# Calculated maximum zone-centre phonon frequency without LO shift and density of crystals of space group P4/mmm

For 9 crystals of space group P4/mmm, we calculated the maximum zone-centre phonon frequency without LO shift and density with SevenNet-l3i5, using SevenNet, and gathered the results in the table.

\begin{tabular}{lrr}
\hline
crystal & max. phonon at Γ, no LO shift (cm⁻¹) & density (g/cm³) \\
\hline
FePt & 213.3 & 14.81 \\
NbGaSn2O6 & 707.3 & 6.36 \\
K3Ta2NbO9 & 785.9 & 6.01 \\
BaRu2SnO6 & 574.6 & 7.14 \\
CsKSn2Cl6 & 215.1 & 2.94 \\
Ti2SnPbO6 & 678.7 & 6.90 \\
ZrHfSi2 & 373.2 & 6.92 \\
Ti2AlRu & 348.4 & 6.09 \\
CaHf2SnO6 & 764.5 & 7.25 \\
\hline
\end{tabular}

Whatever the density, the maximum zone-centre phonon frequency without LO shift seems to go its own way in this table. Take Ti2SnPbO6 and ZrHfSi2. Their densities are almost equal, at 6.90 g/cm³ and 6.92 g/cm³, while their maximum zone-centre phonon frequencies without LO shift, at 678.7 cm⁻¹ and 373.2 cm⁻¹, are clearly different. No crystal in the table exceeds the density of FePt, at 14.81 g/cm³, and none falls below that of CsKSn2Cl6, at 2.94 g/cm³.